I've put the minimum direct gap and effective hole mass of 14 crystals of three elements into the table below. The figures come from BLYP calculations run in SIESTA. The crystal structures themselves come from an earlier relaxation with PBEsol.

\begin{tabular}{lrr}
\hline
crystal & minimum direct gap (eV) & hole mass (mₑ) \\
\hline
GaAlSb2 (P-4m2) & 0.5 & 0.09 \\
GeSn3O8 (Pmmm) & 0.5 & 1.61 \\
CdPb6Se7 (R-3m) & 0.5 & 0.16 \\
MgPb6Se7 (R-3m) & 0.5 & 0.13 \\
Hf3Ge3N8 (R3) & 1.4 & 1.42 \\
NaGaSe2 (I4/mcm) & 1.7 & 0.63 \\
YTaO4 (P-4m2) & 2.8 & 1.34 \\
Hf3Si3N8 (R3) & 2.9 & 1.54 \\
Hf3TiO8 (Pmm2) & 2.9 & 1.59 \\
Si3SnO8 (Pmmm) & 3.0 & 1.43 \\
GaAlN2 (P-4m2) & 3.2 & 0.57 \\
MgGeO3 (R-3) & 4.1 & 1.97 \\
ZrHfO4 (Pc) & 4.2 & 1.88 \\
Mg2TiO4 (P-3m1) & 4.6 & 2.70 \\
\hline
\end{tabular}

GeSn3O8 and Hf3TiO8 have almost the same effective hole mass (1.61 mₑ and 1.59 mₑ), but their minimum direct gap differs clearly (0.5 eV against 2.9 eV). On the whole, crystals with a larger effective hole mass also have a larger minimum direct gap, though not without exceptions. Take GeSn3O8 and GaAlN2, which do not fit: the effective hole mass of GeSn3O8 is larger (1.61 mₑ, against 0.57 mₑ for GaAlN2), whilst its minimum direct gap is smaller (0.5 eV, against 3.2 eV). The 3 crystals that contain selenium have a mean minimum direct gap of 0.9 eV, compared with 2.7 eV for the rest.